# Computed mean nearest-neighbour distance, layer spacing and energy above the bulk for sheets that contain antimony

The table below lists the mean nearest-neighbour distance, layer spacing and energy above the bulk of 14 sheets that contain antimony, which I calculated with PET-MAD-S 1.6+D3(BJ) in UPET 0.3.1.

| crystal | form | mean nearest-neighbour distance (Å) | layer spacing (Å) | energy above the bulk (J/m²) |
|---|---|---|---|---|
| BiSb3Te6 | 2 layers | 3.0072 | 10.55 | 0.4 |
| BiSbTe3 | 3 layers | 3.0530 | 10.55 | 0.3 |
| BiSbS2I2 | 2 layers | 2.7387 | 10.21 | 0.5 |
| Sb4Te4SeS | 2 layers | 2.8789 | 10.05 | 0.4 |
| BiSbTe2S | 2 layers | 2.9251 | 10.02 | 0.4 |
| Sb4Te3Se2S | 3 layers | 2.8683 | 9.98 | 0.3 |
| Sb2Te2S | 2 layers | 2.8946 | 9.95 | 0.4 |
| InSbTe2Se | 3 layers | 2.9198 | 9.87 | 0.4 |
| Sb2TeSe2 | 2 layers | 2.9021 | 9.85 | 0.4 |
| BiSb3Te2Se4 | 3 layers | 2.8422 | 9.83 | 0.3 |
| Bi3SbTeSe3S2 | 2 layers | 2.8186 | 9.63 | 0.4 |
| MgSbSe3 | 2 layers | 2.5427 | 6.80 | 0.3 |
| Cd2SbPS6 | 2 layers | 2.2905 | 6.61 | 0.3 |
| SbBr3 | 2 layers | 2.8170 | 6.35 | 0.2 |

The smallest mean nearest-neighbour distance in this set is that of Cd2SbPS6 (2.2905 Å), and the largest is that of BiSbTe3 (3.0530 Å). The mean nearest-neighbour distance and the layer spacing mostly rise together in this table: a larger mean nearest-neighbour distance usually goes with a larger layer spacing. This does not hold for Sb2TeSe2 and BiSbS2I2. Although the mean nearest-neighbour distance of Sb2TeSe2 is larger (2.9021 Å compared with 2.7387 Å), its layer spacing of 9.85 Å is smaller than the 10.21 Å of BiSbS2I2. A similar departure occurs for InSbTe2Se relative to Sb4Te4SeS: the mean nearest-neighbour distance is larger for InSbTe2Se (2.9198 Å versus 2.8789 Å), but the layer spacing is smaller for InSbTe2Se (9.87 Å versus 10.05 Å). The mean nearest-neighbour distance of BiSb3Te2Se4 (2.8422 Å) is close to that of SbBr3 (2.8170 Å), whereas the layer spacing is 9.83 Å for BiSb3Te2Se4 and 6.35 Å for SbBr3.